**A comparison of maximum gap near the Fermi level, distance to the site's neighbours and change in volume per atom in oxygen-doped crystals**

Calculations with r2SCAN in the unnamed code provided the maximum gap near the Fermi level, distance to the site's neighbours and change in volume per atom of 9 oxygen-doped crystals, which are presented in the following table.

\begin{tabular}{lrrrrr}
\hline
crystal & crystal structure & defect & max. gap near the Fermi level (eV) & mean distance to neighbours (Å) & change in volume (\%) \\
\hline
AlGa3In2N6 & P3m1 & O-doped, cell of 36 atoms & 0.611 & 2.0556 & 0.707 \\
Si2GeN4 & Imma & O-doped, cell of 28 atoms & 2.340 & 2.0189 & 1.065 \\
GaCuSe2 & I-42d & O-doped, cell of 40 atoms & 0.514 & 2.2957 & -1.822 \\
Ge3As4 & P31c & O-doped, cell of 28 atoms & 0.301 & 2.0243 & -2.328 \\
Sc5InN6 & P2/m & O-doped, cell of 24 atoms & 1.035 & 2.3107 & -0.313 \\
Sc2AlN3 & P4/mmm & O-doped, cell of 48 atoms & 0.666 & 2.2395 & -0.071 \\
CdSiN2 & Pna2\_1 & O-doped, cell of 32 atoms & 1.640 & 1.7389 & 1.050 \\
ScGa5N6 & R3 & O-doped, cell of 24 atoms & 2.203 & 2.0381 & 1.804 \\
YSc2N3 & Cmcm & O-doped, cell of 24 atoms & 0.432 & 2.3508 & -0.522 \\
\hline
\end{tabular}

In the majority of cases, the crystals of larger maximum gap near the Fermi level are also those of larger change in volume per atom. O-doped Sc5InN6 and O-doped AlGa3In2N6 go against this tendency. O-doped Sc5InN6 has the larger maximum gap near the Fermi level of the two (1.035 eV against 0.611 eV). Yet its change in volume per atom is smaller: −0.313 % against 0.707 %. The largest maximum gap near the Fermi level in the table belongs to O-doped Si2GeN4, with 2.340 eV. At the other end of the range lies O-doped Ge3As4, with 0.301 eV.